Below are the band gaps for 8 crystals of space group Imm2, calculated with LAK as implemented in VASP. These calculations start from structures that had already been relaxed with PBE. The mean atomic mass given in the table is derived from the formula alone.

```
crystal,band gap (eV),mean atomic mass (u)
YNbO4,4.4,41.0
NaLaZr2O6,4.4,44.0
Ga2InN3,1.3,49.4
ScTa2GaO8,3.1,50.4
BaSrRu2O6,0.0,52.3
Ga2InP3,2.0,57.9
TaMoN2,0.0,76.2
Ga2InAs3,0.7,79.8
```

Along Ga2InN3 1.3 eV, Ga2InP3 2.0 eV, Ga2InAs3 0.7 eV, where a single element is replaced by the next one down its group, the band gap goes up and down. The mean atomic mass and the band gap broadly run against each other here: where the first is higher, the second is usually smaller. The trend breaks for Ga2InAs3 relative to BaSrRu2O6, where a higher mean atomic mass (79.8 u rather than 52.3 u) comes with a band gap that is larger, namely 0.7 eV rather than 0.0 eV. Averaged over the 4 entries that contain oxygen, the band gap is 3.0 eV, while the remaining crystals average 1.0 eV.

As with any calculation of this kind, it remains open whether all of these crystals can be made, and some of them exist only on paper.